**Calculated formation energies for crystals that contain strontium**

For 7 crystals that contain strontium, the formation energies were calculated with PBEsol using GPAW, and the table gives the results. No calculation enters the mean atomic mass, which the formula alone fixes.

<table>
<tr><th>crystal</th><th>structure</th><th>mean atomic mass (u)</th><th>formation energy (eV/atom)</th></tr>
<tr><td>SrCaHf2O6</td><td>I-42m</td><td>58.1</td><td>-3.3822</td></tr>
<tr><td>BaSrZrTiO6</td><td>Pmmm</td><td>46.0</td><td>-3.2719</td></tr>
<tr><td>SrCa3Hf2Sn2O12</td><td>P-4</td><td>49.7</td><td>-2.8410</td></tr>
<tr><td>Sr3Fe2CoO6</td><td>P4/mmm</td><td>44.1</td><td>-1.9343</td></tr>
<tr><td>NaSrAs</td><td>P-62m</td><td>61.8</td><td>-0.8709</td></tr>
<tr><td>SrGe2</td><td>CdI2 type</td><td>77.6</td><td>-0.5322</td></tr>
<tr><td>Sr6Ca3La5</td><td>Pm</td><td>95.8</td><td>0.1334</td></tr>
</table>

The formation energy ranges from -3.3822 eV/atom for SrCaHf2O6 to 0.1334 eV/atom for Sr6Ca3La5. In most pairs, the crystal with the higher mean atomic mass also has the higher formation energy. The tendency fails for SrCaHf2O6 and Sr3Fe2CoO6. Although SrCaHf2O6 has the higher mean atomic mass, 58.1 u against 44.1 u, its formation energy of -3.3822 eV/atom is lower than the -1.9343 eV/atom of Sr3Fe2CoO6. Split by whether they contain oxygen, the crystals differ in mean formation energy: -2.8574 eV/atom for those 4, -0.4232 eV/atom for the others.